# Crystals of space group P-4m2: calculated effective hole mass and density

Below are effective hole mass and density of 15 crystals of space group P-4m2. They come from SCAN calculations run in VASP 6.6.1.

```
crystal     hole mass (mₑ)  density (g/cm³)
LuNbO4                1.50             8.25
YNbO4                 1.40             5.96
MgZnO2                0.91             4.30
AlB3N4                0.83             3.48
ZnBeS2                0.46             3.43
NaMgCuTe2             0.44             4.43
ZnPbTe2               0.40             6.00
Sc2Au2GeSn            0.26             8.94
NaCdCuTe2             0.21             5.37
AlIn5P6               0.21             4.43
Al3BSb4               0.16             4.54
Al3InSb4              0.16             4.63
AlInAs2               0.16             4.78
Al3GaSb4              0.15             4.53
InAlSb2               0.10             5.02
```

No clear pattern links the effective hole mass to the density in this set.

These results do not tell us whether every crystal here can be made. Some of them exist only on paper.